Calculated band gap on the k-point mesh and net spin moment per atom for crystals of four elements

Calculated band gap on the k-point mesh and net spin moment per atom of 6 crystals of four elements. Method r2SCAN, program VASP. The structures used had been relaxed with PBE+U. A gap below 0.1 eV counts as zero. Mean atomic mass: from the formula, not from the calculations.

```json
[
  {"crystal": "Ba3V2NiO9 (P6_3/mmc)", "gap on the k-point mesh (eV)": 1.95, "net moment per atom (μB)": 0.13, "mean atomic mass (u)": 48},
  {"crystal": "Ba5V4NiO15 (Cmmm)", "gap on the k-point mesh (eV)": 0.00, "net moment per atom (μB)": 0.16, "mean atomic mass (u)": 48},
  {"crystal": "CsScMnF6 (Imma)", "gap on the k-point mesh (eV)": 3.39, "net moment per atom (μB)": 0.00, "mean atomic mass (u)": 39},
  {"crystal": "La4NiAgO8 (Cmmm)", "gap on the k-point mesh (eV)": 0.00, "net moment per atom (μB)": 0.07, "mean atomic mass (u)": 61},
  {"crystal": "Ca3NiRu2O9 (Cmcm)", "gap on the k-point mesh (eV)": 0.89, "net moment per atom (μB)": 0.00, "mean atomic mass (u)": 35},
  {"crystal": "MnWO3F2 (Cmcm)", "gap on the k-point mesh (eV)": 2.07, "net moment per atom (μB)": 0.00, "mean atomic mass (u)": 46}
]
```

On the whole, the higher the mean atomic mass, the larger the net spin moment per atom. An exception is La4NiAgO8: its mean atomic mass is higher than that of Ba5V4NiO15 (61 u against 48 u), yet its net spin moment per atom is smaller (0.07 μB against 0.16 μB).